### Crystals of four elements: maximum zone-centre phonon frequency without LO shift, density and shear modulus

Below are the maximum zone-centre phonon frequency without LO shift, density and shear modulus of 12 crystals of four elements. All values were calculated at the PET-OMAD-S+D3(BJ) level with UPET 0.3.1.

```
crystal	max. phonon at Γ, no LO shift (cm⁻¹)	density (g/cm³)	shear modulus (GPa)
Cs2Sn2Br3Cl3 (P4mm)	213.2	4.10	10.38
Mg4TeSe2S (Pmm2)	340.1	3.33	12.38
BiSb3Te2Se4 (R3m)	199.5	7.09	20.89
In6SbAs4P (Pm)	317.2	5.68	23.88
AlGa2In3As6 (P-4m2)	362.6	5.40	28.77
Al2GaSb2As (I-4m2)	352.7	4.73	30.17
Al6GaAs6P (Imm2)	440.6	3.86	36.97
Li2NbBiO6 (R3)	714.0	6.08	50.97
WMoTe2S2 (Cm)	409.0	8.59	51.37
ScAl3B4N8 (Pm)	1332.7	3.41	105.16
YSc3InN5 (Cm)	617.1	5.77	128.61
YSc2AlN4 (Cmmm)	659.9	4.96	137.01
```

The highest shear modulus in the table belongs to YSc2AlN4 (137.01 GPa), and the lowest to Cs2Sn2Br3Cl3 (10.38 GPa). As a rule, though not without exceptions, a higher maximum zone-centre phonon frequency without LO shift goes together with a higher shear modulus in this table.

This does not hold for Li2NbBiO6 and YSc3InN5. Although the maximum zone-centre phonon frequency without LO shift of Li2NbBiO6 is higher (714.0 cm⁻¹ compared with 617.1 cm⁻¹), its shear modulus is lower (50.97 GPa compared with 128.61 GPa). Likewise, ScAl3B4N8 has a higher maximum zone-centre phonon frequency without LO shift than YSc2AlN4 (1332.7 cm⁻¹ compared with 659.9 cm⁻¹), while the shear modulus of ScAl3B4N8, 105.16 GPa, is lower than the 137.01 GPa found for YSc2AlN4. The 3 crystals that contain nitrogen have a mean shear modulus of 123.59 GPa, against 29.53 GPa for the others.